Using UPET 0.3.1 and PET-MAD-S 1.6, I worked out the volume per atom and elastic constant C11 of 10 crystals of space group Pn-3m. The results are gathered in the table.

| crystal | volume per atom (Å³) | C11 (GPa) |
|---|---|---|
| Cu2O | 12.7 | 146 |
| Au2O | 17.6 | 107 |
| In2O | 20.6 | 90 |
| Ag2O | 18.0 | 82 |
| Au2S | 24.8 | 73 |
| Hg3P2 | 24.7 | 66 |
| Hg3As2 | 27.2 | 57 |
| Ag2S | 26.6 | 44 |
| Hg3Bi2 | 34.4 | 40 |
| Na2O | 20.5 | 28 |

The largest volume per atom in the table belongs to Hg3Bi2, at 34.4 Å³, and the smallest to Cu2O, at 12.7 Å³. Crystals with a higher elastic constant C11 mostly turn out to have a smaller volume per atom. Au2S and Na2O break the pattern. With 73 GPa, Au2S has the higher elastic constant C11 (against 28 GPa for Na2O), while its volume per atom of 24.8 Å³ is larger than the 20.5 Å³ of Na2O.